A comparison of maximum gap near the Fermi level, change in volume per atom and distance to the site's neighbours across point defects in crystals that contain indium

The following table lists 9 point defects in crystals that contain indium together with their maximum gap near the Fermi level, change in volume per atom and distance to the site's neighbours, values that were obtained from r2SCAN+D3(BJ) calculations carried out in VASP.

\begin{tabular}{lrrrrr}
\hline
crystal & crystal structure & defect & max. gap near the Fermi level (eV) & change in volume (\%) & mean distance to neighbours (Å) \\
\hline
Ga3InTe4 & P3m1 & 5.56\% Si & 0.39 & -0.3 & 2.5687 \\
InSiTe3 & P-31m & Bi-doped, cell of 30 atoms & 0.22 & -0.5 & 2.6525 \\
InSe & P6\_3/mmc & Mn-doped, cell of 32 atoms & 0.53 & -0.9 & 2.5582 \\
Ga3InTe2Se2 & P3m1 & As-doped, cell of 32 atoms & 0.57 & -1.1 & 2.4572 \\
Ga2In2Se3S & P3m1 & Mn-doped, cell of 32 atoms & 0.84 & -1.2 & 2.4604 \\
GaIn3Te4 & P3m1 & 16.7\% Cd & 0.25 & -1.3 & 2.7871 \\
Ga2In2Te3S & P3m1 & 25\% Mg & 0.40 & -1.6 & 2.5510 \\
InTe & R3m & As-doped, cell of 28 atoms & 0.49 & -2.3 & 2.6157 \\
In2O3 & Pbcn & 12.5\% Ga & 1.69 & -3.3 & 2.0417 \\
\hline
\end{tabular}

Within this set, In2O3 with 12.5% Ga has the largest maximum gap near the Fermi level, at 1.69 eV, whereas Bi-doped InSiTe3 has the smallest maximum gap near the Fermi level, at 0.22 eV. Looking across the table, the distance to the site's neighbours is mostly smaller where the maximum gap near the Fermi level is larger, even if this does not hold for every pair of crystals.

The comparison between Mn-doped InSe and Ga2In2Te3S with 25% Mg does not fit this picture. The maximum gap near the Fermi level of Mn-doped InSe is 0.53 eV, larger than the 0.40 eV of Ga2In2Te3S with 25% Mg, but the distance to the site's neighbours of Mn-doped InSe is larger, at 2.5582 Å compared with 2.5510 Å. The mean maximum gap near the Fermi level is 0.39 eV among the 6 crystals that contain tellurium and 1.02 eV among those that do not.